Defect formation energy and gap between filled and empty levels of point defects in crystals that contain nitrogen

For 20 point defects in crystals that contain nitrogen, the table gives the defect formation energy and gap between filled and empty levels as calculated with r2SCAN. The calculations were run in VASP 6.6.1.

```json
[
  {"crystal": "ZnN2O6", "crystal structure": "Pa-3", "defect": "O vacancy, cell of 35 atoms", "defect formation energy (eV)": 1.3, "gap between filled and empty levels (eV)": 3.23},
  {"crystal": "Y3AlN4", "crystal structure": "P-43m", "defect": "N vacancy, cell of 31 atoms", "defect formation energy (eV)": 3.3, "gap between filled and empty levels (eV)": 0.00},
  {"crystal": "Sc3InN4", "crystal structure": "I4/mmm", "defect": "In vacancy, cell of 31 atoms", "defect formation energy (eV)": 5.1, "gap between filled and empty levels (eV)": 0.00},
  {"crystal": "Si3Sn3N8", "crystal structure": "Pm", "defect": "Xe interstitial, cell of 29 atoms", "defect formation energy (eV)": 4.2, "gap between filled and empty levels (eV)": 1.79},
  {"crystal": "Sc3AlN4", "crystal structure": "P-43m", "defect": "Al-on-Sc antisite, cell of 32 atoms", "defect formation energy (eV)": 0.7, "gap between filled and empty levels (eV)": 2.91},
  {"crystal": "Al6P5N", "crystal structure": "P31m", "defect": "Al vacancy (site 3 of 3), cell of 35 atoms", "defect formation energy (eV)": 5.0, "gap between filled and empty levels (eV)": 0.00},
  {"crystal": "Al4Ga2P3N3", "crystal structure": "P3m1", "defect": "N vacancy (site 1 of 3), cell of 47 atoms", "defect formation energy (eV)": 4.4, "gap between filled and empty levels (eV)": 0.00},
  {"crystal": "Si5SnN8", "crystal structure": "Pm", "defect": "Si vacancy (site 2 of 5), cell of 27 atoms", "defect formation energy (eV)": 8.0, "gap between filled and empty levels (eV)": 2.19},
  {"crystal": "Al5InN6", "crystal structure": "Cm", "defect": "Al vacancy (site 4 of 5), cell of 35 atoms", "defect formation energy (eV)": 9.2, "gap between filled and empty levels (eV)": 0.43},
  {"crystal": "YScAlInN4", "crystal structure": "P2/m", "defect": "Y-on-Sc antisite, cell of 32 atoms", "defect formation energy (eV)": 0.9, "gap between filled and empty levels (eV)": 1.87},
  {"crystal": "MgGeN2", "crystal structure": "R3m", "defect": "N vacancy (next to 3 Ge and 1 Mg), cell of 27 atoms", "defect formation energy (eV)": 3.1, "gap between filled and empty levels (eV)": 0.00},
  {"crystal": "Sc5GaN6", "crystal structure": "C2/m", "defect": "N vacancy (site 2 of 2), cell of 35 atoms", "defect formation energy (eV)": 3.6, "gap between filled and empty levels (eV)": 0.00},
  {"crystal": "Sn3N4", "crystal structure": "Fd-3m", "defect": "Sn vacancy (4-fold site), cell of 27 atoms", "defect formation energy (eV)": 8.1, "gap between filled and empty levels (eV)": 0.00},
  {"crystal": "Si2GeN4", "crystal structure": "P1", "defect": "Si vacancy (site 8 of 8), cell of 27 atoms", "defect formation energy (eV)": 11.6, "gap between filled and empty levels (eV)": 0.71},
  {"crystal": "Al2GaInN4", "crystal structure": "Pm", "defect": "N vacancy (next to 3 Al and 1 Ga), cell of 31 atoms", "defect formation energy (eV)": 5.9, "gap between filled and empty levels (eV)": 0.00},
  {"crystal": "AlGa2As2N", "crystal structure": "Pm", "defect": "Al interstitial, cell of 25 atoms", "defect formation energy (eV)": 2.0, "gap between filled and empty levels (eV)": 0.00},
  {"crystal": "YSc2In2N5", "crystal structure": "R3m", "defect": "Y-on-Sc antisite (site 2 of 2), cell of 30 atoms", "defect formation energy (eV)": 0.5, "gap between filled and empty levels (eV)": 1.16},
  {"crystal": "Sc3AlIn2N6", "crystal structure": "P31m", "defect": "Sc vacancy, cell of 35 atoms", "defect formation energy (eV)": 10.3, "gap between filled and empty levels (eV)": 0.34},
  {"crystal": "Mg3BN3", "crystal structure": "P4/mmm", "defect": "Mg vacancy (4-fold site), cell of 55 atoms", "defect formation energy (eV)": 4.8, "gap between filled and empty levels (eV)": 0.00},
  {"crystal": "Th2SeN2", "crystal structure": "I4/mmm", "defect": "Se vacancy, cell of 24 atoms", "defect formation energy (eV)": 4.8, "gap between filled and empty levels (eV)": 0.65}
]
```

The defect formation energy ranges from 0.5 eV for the Y-on-Sc antisite in YSc2In2N5 to 11.6 eV for the Si vacancy in Si2GeN4. Comparing the gap between filled and empty levels with the defect formation energy, there is no clear relation between them for this set of crystals. Taking the 3 crystals that contain yttrium on their own, their defect formation energy averages 1.6 eV, against 5.4 eV for the rest.

The defects are neutral, and their energies are for atoms exchanged with the pure elements.